**Sheets that contain lead compared by electron affinity and ionisation energy**

The table below lists the electron affinity and ionisation energy of 6 sheets that contain lead, all calculated with HSEsol in VASP. The crystal structures were relaxed beforehand with a different method, PBEsol.

| crystal | electron affinity (eV) | ionisation energy (eV) |
|---|---|---|
| TiPbI3Cl3 | 4.795 | 7.060 |
| Sc2PbTe4 | 4.398 | 5.719 |
| PbBi2Te4 | 4.398 | 5.744 |
| PbSb2Te4 | 4.318 | 5.425 |
| PbCl2 | 4.041 | 7.950 |
| PbI2 | 3.721 | 6.913 |

The largest electron affinity here belongs to TiPbI3Cl3, at 4.795 eV. The smallest electron affinity belongs to PbI2, at 3.721 eV. As far as this table goes, the ionisation energy doesn't follow the electron affinity in any consistent way.